### Calculated density, Fermi velocity, formation energy and volume per atom: crystals that contain tungsten

Calculations with AM05 in VASP gave density, Fermi velocity, formation energy and volume per atom for 8 crystals that contain tungsten. The table collects the results.

```json
[
  {"crystal": "TaWMo", "structure": "P3m1", "density (g/cm³)": 15.9, "mean Fermi velocity (×10⁵ m/s)": 7.5, "formation energy (eV/atom)": -0.10, "volume per atom (Å³)": 16.0},
  {"crystal": "TaRuWMo", "structure": "F-43m", "density (g/cm³)": 15.2, "mean Fermi velocity (×10⁵ m/s)": 4.0, "formation energy (eV/atom)": -0.09, "volume per atom (Å³)": 15.4},
  {"crystal": "WMo", "structure": "CsCl type", "density (g/cm³)": 15.0, "mean Fermi velocity (×10⁵ m/s)": 6.1, "formation energy (eV/atom)": -0.01, "volume per atom (Å³)": 15.5},
  {"crystal": "WMo", "structure": "P4/nmm", "density (g/cm³)": 15.0, "mean Fermi velocity (×10⁵ m/s)": 5.3, "formation energy (eV/atom)": -0.01, "volume per atom (Å³)": 15.5},
  {"crystal": "NbW2Mo", "structure": "P2/m", "density (g/cm³)": 14.6, "mean Fermi velocity (×10⁵ m/s)": 7.8, "formation energy (eV/atom)": -0.05, "volume per atom (Å³)": 15.9},
  {"crystal": "Co2WMo", "structure": "Cmmm", "density (g/cm³)": 13.2, "mean Fermi velocity (×10⁵ m/s)": 4.8, "formation energy (eV/atom)": 0.00, "volume per atom (Å³)": 12.5},
  {"crystal": "AlCu2W", "structure": "P4/mmm", "density (g/cm³)": 10.9, "mean Fermi velocity (×10⁵ m/s)": 6.9, "formation energy (eV/atom)": 0.05, "volume per atom (Å³)": 12.9},
  {"crystal": "WMoSiC", "structure": "P3m1", "density (g/cm³)": 10.8, "mean Fermi velocity (×10⁵ m/s)": 4.4, "formation energy (eV/atom)": -0.12, "volume per atom (Å³)": 12.3}
]
```

The density and the volume per atom tend to rise together in this table. The tendency fails for TaRuWMo and NbW2Mo. The density is 15.2 g/cm³ for TaRuWMo and 14.6 g/cm³ for NbW2Mo. The volume per atom is 15.4 Å³ for TaRuWMo and 15.9 Å³ for NbW2Mo, so that of TaRuWMo is smaller. To obtain density in g/cm³, divide the mean atomic mass in u by the volume per atom in Å³. Then multiply by 1.6605. At 16.0 Å³, TaWMo has the largest volume per atom in the table. At the other end stands WMoSiC, with 12.3 Å³.